The surface energy and work function of films with (10-10) faces

The table lists the calculated surface energy and work function of 12 films with (10-10) faces, obtained at the PBE level with GPAW 26.7.0.

\begin{tabular}{lrrrr}
\hline
crystal & crystal structure & film & surface energy (J/m²) & work function (eV) \\
\hline
FeSe(10-10) & wurtzite & 6.8 Å & -0.42 & 4.61 \\
PdTe2(10-10) & CdI2 type & 10.6 Å & 0.32 & 4.84 \\
K3P(10-10) & P6\_3/mmc & 9.9 Å & 0.37 & 1.97 \\
CrTe(10-10) & NiAs type & 7.2 Å & 0.38 & 4.47 \\
NiPtTe2(10-10) & P-3m1 & 14.5 Å & 0.40 & 4.68 \\
Mg5In(10-10) & P-62m & 9.6 Å & 0.70 & 3.49 \\
RhBi(10-10) & NiAs type & 14.5 Å & 0.74 & 4.27 \\
MgAlAu2(10-10) & P6\_3/mmc & 7.6 Å & 1.33 & 4.23 \\
NbMnP2(10-10) & P-3m1 & 8.6 Å & 1.43 & 4.93 \\
Ni2Ge(10-10) & P6\_3/mmc & 3.5 Å & 1.46 & 4.55 \\
HfMoP(10-10) & P-62m & 12.0 Å & 2.23 & 3.89 \\
TiNb2CN2(10-10) & P-3m1 & 8.1 Å & 2.40 & 3.96 \\
\hline
\end{tabular}

The work functions did not follow the surface energies in any evident way. Among these crystals, NbMnP2(10-10) had the largest work function, at 4.93 eV, and K3P(10-10) the smallest, at 1.97 eV. Averaged over the 3 crystals that contain phosphorus, the work function came to 3.60 eV. For the others it was 4.34 eV.